# Crystals of space group R-3m: mean nearest-neighbour distance, Fermi velocity and density

For 10 crystals of space group R-3m, the mean nearest-neighbour distance, Fermi velocity and density listed here were obtained from calculations with r2SCAN, carried out in the unnamed plane-wave code.

```
crystal  mean nearest-neighbour distance (Å)  mean Fermi velocity (×10⁵ m/s)  density (g/cm³)
TiTa                                    2.94                            4.39           10.580
ThPb                                    3.47                            5.14           12.015
VSiO2                                   1.84                            3.73            4.795
ScZrN2                                  2.27                            8.16            5.822
TaW2C                                   2.32                            4.24           16.579
AgRu                                    2.72                            3.75           11.417
ZnCu                                    2.58                           12.03            8.559
Gd2C                                    2.50                            3.43            7.660
V2GaC                                   2.19                            3.27            6.403
V2CN                                    2.04                            3.95            6.040
```

At the upper end of the range in mean nearest-neighbour distance stands ThPb, with 3.47 Å. At the lower end stands VSiO2, with 1.84 Å. Crystals with a higher density tend, on the whole, to have a larger mean nearest-neighbour distance as well. An exception is found in TaW2C and TiTa. The density of TaW2C is higher (16.579 g/cm³ against 10.580 g/cm³), but its mean nearest-neighbour distance, at 2.32 Å, is smaller than that of TiTa, at 2.94 Å.